## Elastic constant C44 and formation energy across crystals that contain gallium

This table covers 8 crystals that contain gallium. It shows elastic constant C44 and formation energy. These were computed with r2SCAN+D3(BJ), using GPAW 26.7.0. The mean atomic mass does not depend on the method. It follows from the formula.

```
crystal,C44 (GPa),mean atomic mass (u),formation energy (eV/atom)
GaIn3Te4 (P3m1),9.19,115.57,-0.4315
GaIn3Se4 (P3m1),9.40,91.26,-0.6551
Ga2TeSe (P6_3mc),8.68,86.50,-0.5276
Ga2TeSe (P3m1),9.07,86.50,-0.5281
GaInS2 (P-6m2),10.00,62.17,-0.7754
AlGaInP3 (P3m1),40.19,50.74,-0.5077
GaAlP2 (P-4m2),68.98,39.66,-0.6167
GaBP2 (P-4m2),105.43,35.62,-0.2592
```

The elastic constant C44 ranges from 8.68 GPa for Ga2TeSe (P6_3mc) to 105.43 GPa for GaBP2. There is a tendency here. A higher elastic constant C44 mostly means a lower mean atomic mass.

The tendency does not hold for GaIn3Te4 and Ga2TeSe (P6_3mc). The elastic constant C44 is 9.19 GPa for GaIn3Te4 and 8.68 GPa for Ga2TeSe (P6_3mc). The mean atomic mass is 115.57 u for GaIn3Te4 and 86.50 u for Ga2TeSe (P6_3mc), so higher for GaIn3Te4. 3 crystals here contain phosphorus. Their mean elastic constant C44 is 71.53 GPa. For the others, it is 9.27 GPa.